Using UPET with PET-OMAD-S, the volume per atom, minimum optical phonon frequency, maximum zone-centre phonon frequency without LO shift and density were calculated for 17 crystals of space group P-3m1. The table shows the results.

| crystal | volume per atom (Å³) | min. optical phonon at Γ (cm⁻¹) | max. phonon at Γ, no LO shift (cm⁻¹) | density (g/cm³) |
|---|---|---|---|---|
| TiNbPb2Se6 | 24.01 | -88.50 | 290.4 | 7.12 |
| Nb2BiSbS4 | 20.76 | 19.36 | 411.0 | 6.45 |
| Ge2Pb | 28.57 | 25.27 | 244.7 | 6.83 |
| Cd3Te2Se | 25.41 | 28.93 | 132.3 | 7.31 |
| KLiCu2Te2 | 22.51 | 31.77 | 305.1 | 5.27 |
| Pb3SeS2 | 26.61 | 42.49 | 204.7 | 7.95 |
| AgPt | 15.66 | 42.99 | 184.8 | 16.07 |
| Ta3SiGe2 | 17.26 | 58.18 | 404.5 | 11.48 |
| Cu2Sn3 | 20.68 | 60.68 | 160.3 | 7.76 |
| LaIn2N3 | 14.21 | 61.58 | 570.7 | 8.00 |
| Y3Mg2Al | 25.02 | 90.90 | 235.0 | 3.79 |
| YSc5N6 | 11.65 | 103.30 | 649.3 | 4.72 |
| Zr2RuN3 | 10.87 | 137.60 | 577.8 | 8.29 |
| SrAl2C2 | 13.95 | 142.32 | 542.9 | 3.94 |
| Al2GaN3 | 8.67 | 166.29 | 763.5 | 5.29 |
| Al2Ni | 13.50 | 168.16 | 355.7 | 4.62 |
| SiC2 | 9.04 | 186.71 | 1147.7 | 3.19 |

SiC2 has the highest minimum optical phonon frequency in the table, 186.71 cm⁻¹, and TiNbPb2Se6 the lowest, -88.50 cm⁻¹. A higher minimum optical phonon frequency mostly goes with a smaller volume per atom in this table. Compare Pb3SeS2 with Nb2BiSbS4. The minimum optical phonon frequency of Pb3SeS2 is higher (42.49 cm⁻¹ against 19.36 cm⁻¹), while its volume per atom is larger (26.61 Å³ against 20.76 Å³). Averaged over the 3 crystals that contain lead, the minimum optical phonon frequency is -6.91 cm⁻¹, compared with 92.77 cm⁻¹ for the rest. Pb3SeS2 and AgPt have nearly the same minimum optical phonon frequency (42.49 cm⁻¹ and 42.99 cm⁻¹), but clearly different values of volume per atom: 26.61 Å³ and 15.66 Å³. A reminder for the table of phonon frequencies: imaginary frequencies are written as negative numbers, and their presence means the structure is unstable in this form.